# How crystals of space group P-31m compare in birefringence, refractive index, density and static permittivity

This table gathers 6 crystals of space group P-31m and gives the birefringence, refractive index, density and static permittivity of each, as PBE predicts them in VASP 6.6.1.

| crystal | birefringence, extraordinary less ordinary index | long-wavelength refractive index | density (g/cm³) | static relative permittivity |
|---|---|---|---|---|
| CaSb2O6 | -0.20 | 1.894 | 5.035 | 9.81 |
| SrSb2O6 | -0.19 | 1.860 | 5.231 | 9.48 |
| PbSb2O6 | -0.05 | 2.107 | 6.614 | 17.46 |
| PbAs2O6 | -0.02 | 2.130 | 6.309 | 19.39 |
| Li2HfF6 | 0.01 | 1.505 | 4.974 | 9.52 |
| Li2ZrF6 | 0.01 | 1.524 | 3.514 | 10.28 |

Between Li2ZrF6, at 3.514 g/cm³, and PbSb2O6, at 6.614 g/cm³, lie the densities of all the other crystals. Where the refractive index is higher, the density tends to be higher too. Compare CaSb2O6 with SrSb2O6. The refractive index is higher for CaSb2O6, 1.894 against 1.860, and still the density of CaSb2O6 is lower: 5.035 g/cm³ against 5.231 g/cm³. Similar refractive indices do not guarantee similar densities. Li2HfF6 has 1.505 and 4.974 g/cm³, while Li2ZrF6 has 1.524 and 3.514 g/cm³.